Films that contain arsenic: electron affinity, band gap, surface energy and ionisation energy

For 11 films that contain arsenic, the electron affinity, band gap, surface energy and ionisation energy given below were calculated with r2SCAN using VASP 6.6.1.

| crystal | crystal structure | film | electron affinity (eV) | band gap (eV) | surface energy (J/m²) | ionisation energy (eV) |
|---|---|---|---|---|---|---|
| BaHfAs2(11-20) | R-3m | 4.0 Å | 2.679 | 1.30 | 0.56 | 3.98 |
| Ga3In2SbAs4(11-20) | R3m | 6.3 Å | 4.544 | 0.59 | 0.60 | 5.13 |
| Al2SbAs(11-20) | P3m1 | 10.4 Å | 3.849 | 1.39 | 0.59 | 5.24 |
| AlGa3As3P(010) | Cm | 4.0 Å | 3.622 | 2.05 | 0.63 | 5.68 |
| CsCd4As3(11-20) | R-3m | 4.5 Å | 2.432 | 1.40 | 0.36 | 3.83 |
| CaBe2As2(11-20) | P-3m1 | 3.9 Å | 2.313 | 2.33 | 0.63 | 4.64 |
| AlGa2As3(010) | Imm2 | 18.1 Å | 4.157 | 1.19 | 0.70 | 5.35 |
| Al4GaSb4As(010) | Cm | 8.7 Å | 4.052 | 1.09 | 0.65 | 5.14 |
| GaInBiAs(11-20) | R3m | 6.6 Å | 4.281 | 0.39 | 0.49 | 4.68 |
| Al2InBi2As(010) | Cm | 6.7 Å | 4.475 | 0.25 | 0.49 | 4.72 |
| BeSnAs2(110) | I-42d | 11.9 Å | 4.545 | 0.59 | 0.84 | 5.14 |

In most cases the electron affinity is smaller where the band gap is larger. Although the band gap of BeSnAs2(110) is larger than that of Al2InBi2As(010) (0.59 eV against 0.25 eV), its electron affinity is larger (4.545 eV against 4.475 eV). The band gap ranges from 0.25 eV for Al2InBi2As(010) to 2.33 eV for CaBe2As2(11-20).